**Crystals that contain indium and their Young's modulus and bulk modulus**

This table lists Young's modulus and bulk modulus for 14 crystals that contain indium, all calculated with vdW-DF-C09 in SIESTA 5.4.2.

| crystal | Young's modulus (GPa) | bulk modulus (GPa) |
|---|---|---|
| In2Te5 (I4/m) | 35.00 | 26 |
| GaInTe5 (I-4) | 41.24 | 27 |
| Ba3Al2In2 (Immm) | 29.87 | 30 |
| In2SeS (P-6m2) | 43.83 | 35 |
| SrInSn (P6_3/mmc) | 54.56 | 37 |
| In3AgSb2Te2 (P-4m2) | 43.25 | 44 |
| InP (wurtzite) | 76.91 | 64 |
| In4CuAg (I422) | 67.61 | 70 |
| InBSbP (R3m) | 110.58 | 74 |
| In2PN (P-4m2) | 87.07 | 85 |
| InCu2Ag (F-43m) | 57.71 | 132 |
| In2O3 (P-3m1) | 106.44 | 154 |
| InAlN2 (P-4m2) | 181.95 | 157 |
| ScAlIn2O6 (R3) | 195.66 | 177 |

There's a general trend here: the higher the bulk modulus, the higher the Young's modulus, more or less. It doesn't hold for InCu2Ag compared with InP. Its bulk modulus is higher (132 GPa against 64 GPa), yet its Young's modulus, at 57.71 GPa, is lower than that of InP, at 76.91 GPa. Of the crystals listed, 3 contain tellurium. Their bulk modulus averages 32 GPa, against 92 GPa for the remaining ones.